This section records the elastic constant C44, volume per atom, elastic constant C12 and Debye temperature calculated for 7 crystals of two elements. All values came from r2SCAN calculations carried out in VASP 6.6.1.

```
crystal   structure  C44 (GPa)  volume per atom (Å³)  C12 (GPa)  elastic Debye temperature (K)
MoC       rock salt     133.69                  10.4        183                         678.90
Ta2N          P-31m     172.42                  13.3        186                         445.21
GaRu      CsCl type     122.95                  13.5        175                         437.08
Ta2Co        I4/mcm      80.72                  15.3        204                         310.44
LuS       rock salt      22.20                  19.4         27                         292.26
La3Al    Cu3Au type      24.70                  31.0         29                         195.61
KBr       CsCl type       6.20                  31.4          6                         188.72
```

No crystal in the table exceeded MoC in Debye temperature (678.90 K), and none fell below KBr (188.72 K). The ranking by Debye temperature and the ranking by volume per atom were exact mirror images of each other for all crystals in the table.